## Computed lattice parameter a, maximum zone-centre phonon frequency without LO shift and density of states near the Fermi level for a set of crystals with the half-Heusler structure that contain silicon

We report the lattice parameter a, maximum zone-centre phonon frequency without LO shift and density of states near the Fermi level of 6 crystals with the half-Heusler structure that contain silicon. Every value results from a calculation with LDA in VASP.

| crystal | a (Å) | max. phonon at Γ, no LO shift (cm⁻¹) | DOS within 0.2 eV of the Fermi level (states/eV per atom) |
|---|---|---|---|
| AuSiAs | 6.122 | 181.68 | 0.292 |
| PtMoSi | 5.842 | 262.62 | 1.212 |
| IrMoSi | 5.786 | 298.49 | 0.711 |
| NiPtSi | 5.516 | 285.22 | 0.582 |
| NiPdSi | 5.487 | 299.91 | 0.569 |
| FeSiAs | 5.459 | 292.65 | 0.677 |

A larger lattice parameter a mostly goes with a lower maximum zone-centre phonon frequency without LO shift in this set. One exception is IrMoSi: its lattice parameter a is larger than that of NiPtSi (5.786 Å against 5.516 Å), yet its maximum zone-centre phonon frequency without LO shift is higher (298.49 cm⁻¹ against 285.22 cm⁻¹).